**Results for crystals of space group P6_3mc: Young's modulus, mean nearest-neighbour distance, transverse speed of sound and elastic constant C12**

The following table covers 12 crystals of space group P6_3mc. It shows their calculated Young's modulus, mean nearest-neighbour distance, transverse speed of sound and elastic constant C12, obtained with PET-OMat-S in UPET.

| crystal | Young's modulus (GPa) | mean nearest-neighbour distance (Å) | transverse speed of sound (km/s) | C12 (GPa) |
|---|---|---|---|---|
| TiRuWC | 275.7 | 2.266 | 3.075 | 138 |
| TiGeC2 | 180.4 | 2.019 | 3.848 | 104 |
| Si2GeC3 | 388.5 | 1.905 | 6.346 | 98 |
| NbCrAlC | 257.5 | 2.215 | 4.249 | 82 |
| ZnBeS2 | 112.5 | 2.176 | 3.667 | 50 |
| Ga4SbP3 | 101.6 | 2.428 | 3.036 | 41 |
| AlGaInAs3 | 81.2 | 2.518 | 2.611 | 40 |
| AlGaInSb3 | 58.7 | 2.728 | 2.161 | 31 |
| CdPbSe2 | 18.8 | 2.753 | 1.036 | 29 |
| AlGa2Bi3 | 49.5 | 2.797 | 1.731 | 25 |
| KSnAs | 35.8 | 2.953 | 1.913 | 17 |
| Cs6ZnSe4 | 19.2 | 3.149 | 1.339 | 9 |

Of all the crystals here, Si2GeC3 has the highest Young's modulus, with 388.5 GPa. The lowest Young's modulus is found for CdPbSe2, with 18.8 GPa. On the whole, a higher Young's modulus goes with a higher transverse speed of sound in this table. A few crystals may not follow this. TiRuWC and TiGeC2 go against this tendency. TiRuWC has the higher Young's modulus of the two (275.7 GPa and 180.4 GPa), but its transverse speed of sound of 3.075 km/s is lower than that of TiGeC2, which is 3.848 km/s. It helps to look at a subset. Among the crystals, 4 contain carbon. Their mean Young's modulus is 275.5 GPa, against 59.7 GPa for the remaining ones.